**Crystals that contain gallium: minimum direct gap and effective electron mass**

Using r2SCAN in the unnamed code, we calculated the minimum direct gap and effective electron mass of 13 crystals that contain gallium, and the results are listed below. The structures used here had been relaxed beforehand with a different method, PBE. For mean atomic mass, the formula is all that is needed, so this column is not a calculated property.

```
crystal,structure,minimum direct gap (eV),mean atomic mass (u),electron mass (mₑ)
ScGa2N3,P6_3mc,2.5,37.7,0.218
Al2Ga3InN6,Cm,2.1,38.5,0.201
ScGa5N6,P3m1,2.3,39.8,0.203
Ga3InO6,Cm,2.3,42.0,0.230
Zn2Ga2CdO6,R3m,0.7,43.5,0.192
GaInO3,R-3,2.3,46.5,0.196
AlGa2In3N6,Cm,0.9,49.6,0.113
AlGa2In3P6,Cm,1.2,58.1,0.134
GaAlAs2,Cm,1.3,61.6,0.114
Lu4NbGaO10,Cc,3.9,63.9,0.593
GaIn4P5,R3m,0.7,68.4,0.081
Ga2CdSe4,I-4,1.8,81.1,0.164
Al2Ga2InSb5,R3m,0.3,91.7,0.030
```

At the top end of the minimum direct gap range sits Lu4NbGaO10 with 3.9 eV, and at the bottom end sits Al2Ga2InSb5 with 0.3 eV. In most cases, the crystals with a larger effective electron mass also show a larger minimum direct gap. Exceptions exist. Take Zn2Ga2CdO6: its effective electron mass, 0.192 mₑ, is larger than that of GaAlAs2, 0.114 mₑ. Yet its minimum direct gap, 0.7 eV, is smaller than that of GaAlAs2, 1.3 eV. On average, the minimum direct gap is 1.2 eV for the 5 crystals that contain aluminium, and 2.1 eV for the others.